## Calculated band gap and ionisation energy across sheets that contain zinc

This table gives the band gap and ionisation energy of 8 sheets that contain zinc. Every value was computed with HSE06@PBE using GPAW. Before the calculations, each structure was relaxed with PBE+D3(BJ).

| crystal | form | band gap (eV) | ionisation energy (eV) |
|---|---|---|---|
| ZnCd3Se4 | 3 layers | 1.905 | 6.321 |
| ZnGeBr6 | 2 layers | 2.425 | 7.740 |
| ZnSe | 4 layers | 2.652 | 6.282 |
| ZnSnBr6 | 2 layers | 2.999 | 7.926 |
| ZnPS3 | 3 layers | 3.216 | 6.700 |
| ZnCdCl4 | 2 layers | 5.213 | 8.781 |
| ZnCl2 | 3 layers | 5.435 | 8.759 |
| MgZnCl4 | single layer | 6.064 | 8.966 |

- At 6.064 eV, the band gap of MgZnCl4 is the largest listed. ZnCd3Se4 sits at the other end with 1.905 eV.
- Crystals with a larger band gap mostly have a higher ionisation energy as well, though not without exceptions.
- Consider ZnSe and ZnCd3Se4. Although the band gap of ZnSe is larger (2.652 eV against 1.905 eV), its ionisation energy is lower: 6.282 eV against 6.321 eV.
- Mean band gap: 5.571 eV for the 3 crystals that contain chlorine, 2.639 eV for the others.